Band gap and effective hole mass for a set of crystals that contain indium

Please find below the band gap and effective hole mass of 12 crystals that contain indium, which I calculated with r2SCAN in VASP. The structures were not relaxed in these calculations but had been relaxed with PBEsol before.

```
crystal        structure  band gap (eV)  hole mass (mₑ)
AlGa2In2As3P2         Cm           1.13            0.18
In2BrCl             Amm2           0.92            0.27
NaInPI               R3m           1.16            0.35
In2PBr            Pmn2_1           1.17            0.42
Y2ScInN4            P2/m           1.20            0.45
Sc5InN6             P2/m           0.90            0.47
YAl2InN4            P2/m           2.01            0.59
Lu2GaInO6          P-6m2           2.84            1.15
LiInTl2Cl6        P4/mmm           2.13            1.17
Sc2InBN4              Cm           1.19            1.18
AlGaIn2O6          P-6m2           2.47            1.89
ScInO3              C2/m           3.56            2.75
```

The band gap ranges from 0.90 eV for Sc5InN6 to 3.56 eV for ScInO3. There is a general tendency for the band gap to be larger where the effective hole mass is larger. An exception can be seen in Sc5InN6, whose effective hole mass (0.47 mₑ) is larger than that of NaInPI (0.35 mₑ), while its band gap (0.90 eV) is smaller than that of NaInPI (1.16 eV). A further exception concerns Sc2InBN4 and YAl2InN4: Sc2InBN4 has the larger effective hole mass of the two (1.18 mₑ against 0.59 mₑ), yet its band gap is smaller than that of YAl2InN4 (1.19 eV against 2.01 eV). The mean band gap is 2.96 eV for the 3 crystals that contain oxygen, against 1.31 eV for the rest.